**Calculated net spin moment per atom, mean nearest-neighbour distance and density of states near the Fermi level of films with (100) faces**

The table below listed the net spin moment per atom, mean nearest-neighbour distance and density of states near the Fermi level of 10 films with (100) faces, all calculated with LDA in SIESTA 5.4.2.

| crystal | crystal structure | film | net moment per atom (μB) | mean nearest-neighbour distance (Å) | DOS within 0.2 eV of the Fermi level (states/eV per atom) |
|---|---|---|---|---|---|
| Ni3PdPt(100) | – | 8 Å, Pd at the surface | 0.570 | 2.44 | 1.57 |
| Ni3Pt2(100) | – | 8 Å, Pt at the surface | 0.579 | 2.48 | 1.69 |
| VO2(100) | rutile | 4.5 Å | 0.332 | 1.78 | 0.41 |
| LiFeAs(100) | – | 8 Å, Li at the surface | 0.474 | 2.39 | 0.70 |
| LiCdFe2As2(100) | – | 8 Å, Cd at the surface | 0.509 | 2.43 | 0.70 |
| LiFe2AgAs2(100) | – | 8 Å, Ag at the surface | 0.482 | 2.41 | 0.77 |
| HfFe2Ni2W(100) | – | 8 Å, Fe at the surface | 0.516 | 2.47 | 1.14 |
| NaLiFe2As2(100) | – | 8 Å, Na at the surface | 0.433 | 2.41 | 0.63 |
| FeNi(100) | Pmmn | 3.8 Å | 1.693 | 2.32 | 1.17 |
| Ni3AuPt(100) | – | 8 Å, Au at the surface | 0.458 | 2.46 | 1.57 |

Of all entries, FeNi(100) had the largest net spin moment per atom (1.693 μB) and VO2(100) the smallest net spin moment per atom (0.332 μB). The table showed a tendency for the density of states near the Fermi level to be higher in crystals whose net spin moment per atom was larger. This did not hold for LiCdFe2As2(100) and Ni3AuPt(100). Although the net spin moment per atom was larger for LiCdFe2As2(100) (0.509 μB) than for Ni3AuPt(100) (0.458 μB), the density of states near the Fermi level of LiCdFe2As2(100) (0.70 states/eV per atom) was lower than that of Ni3AuPt(100) (1.57 states/eV per atom).